This entry covers 8 point defects in crystals that contain strontium. Their gap between filled and empty levels, maximum shift of a host atom and defect formation energy were calculated with r2SCAN, using GPAW 26.7.0.

```
crystal     crystal structure                                             defect  gap between filled and empty levels (eV)  max. shift of a host atom (Å)  defect formation energy (eV)
BaSr3F8                 Pm-3m                        F vacancy, cell of 23 atoms                                      0.79                           0.04                          6.83
CsSrCl3                  Cmcm         Cl vacancy (4-fold site), cell of 29 atoms                                      0.90                           0.13                          4.85
SrSi2                  P4_132                       Sr vacancy, cell of 23 atoms                                      0.00                           0.16                          2.81
SrHBr                  P4/nmm                        H vacancy, cell of 23 atoms                                      1.28                           0.03                          1.45
Sr3AsBr3                Pm-3m                Br-on-As antisite, cell of 28 atoms                                      0.00                           0.16                          1.44
SrCl2                fluorite                       Cl vacancy, cell of 23 atoms                                      0.85                           0.04                          0.56
BaSrCd4As4              P-3m1  Ba-on-Cd antisite (site 1 of 2), cell of 30 atoms                                      0.73                           0.27                         -0.17
SrAgAs               P6_3/mmc                   F interstitial, cell of 25 atoms                                      0.00                           0.74                         -3.69
```

The maximum shift of a host atom ranges from 0.03 Å for the H vacancy in SrHBr to 0.74 Å for the F interstitial in SrAgAs. In this table, the maximum shift of a host atom tends to be smaller where the gap between filled and empty levels is larger.

Compare the Cl vacancy in CsSrCl3 with the F vacancy in BaSr3F8. The gap between filled and empty levels of the Cl vacancy in CsSrCl3 is larger, at 0.90 eV versus 0.79 eV. Its maximum shift of a host atom, at 0.13 Å versus 0.04 Å, is larger all the same. Averaged over the 3 crystals that contain arsenic, the maximum shift of a host atom is 0.39 Å. Averaged over all others, it is 0.08 Å. The energies given are for neutral defects. Atoms are taken from or returned to the pure elements.